## Density and transverse speed of sound of crystals that contain arsenic

Here you find 8 crystals that contain arsenic, each with its density and transverse speed of sound. These numbers come from PBE calculations run in VASP 6.6.1.

| crystal | density (g/cm³) | transverse speed of sound (km/s) |
|---|---|---|
| Mg3SbAs (C2/m) | 3.7 | 2.2 |
| MgCdGe2As4 (I-4) | 4.7 | 2.4 |
| AlGaIn2As4 (P-4m2) | 4.9 | 2.5 |
| K2NaAlAsP (Ima2) | 2.4 | 2.5 |
| LaAsO4 (I4_1/amd) | 5.0 | 2.7 |
| Al3InSbAsP2 (Pmm2) | 3.8 | 3.1 |
| Li4Zn4As3P (P-43m) | 4.4 | 3.1 |
| Al5As4P (Imm2) | 3.4 | 3.5 |

The density is highest for LaAsO4 (5.0 g/cm³) and lowest for K2NaAlAsP (2.4 g/cm³). In this table, the density and the transverse speed of sound show no clear relation. Among the entries, 4 crystals contain phosphorus. Their density averages 3.5 g/cm³, and that of the other crystals 4.6 g/cm³.